# Fermi velocity, formation energy and volume per atom of crystals of space group R-3m that contain nitrogen

The table lists the Fermi velocity, formation energy and volume per atom of 8 crystals of space group R-3m that contain nitrogen, calculated with PBE in VASP 6.6.1.

```
crystal	mean Fermi velocity (×10⁵ m/s)	formation energy (eV/atom)	volume per atom (Å³)
Ca2N	4.597	-0.761	24.137
ZrNbN2	8.137	-1.394	11.419
ZrMoN2	4.754	-0.940	11.099
Hf2CN	8.931	-1.449	12.124
Sr2N	4.599	-0.552	29.991
TiTaN2	7.870	-1.329	10.223
In2TeN	6.891	0.307	21.024
Mn2NCl	2.493	-0.200	12.688
```

The table shows a tendency for the Fermi velocity to decrease as the formation energy increases. In2TeN and Ca2N go against this tendency: In2TeN has the higher formation energy (0.307 eV/atom against −0.761 eV/atom), yet its Fermi velocity is higher (6.891 ×10⁵ m/s against 4.597 ×10⁵ m/s).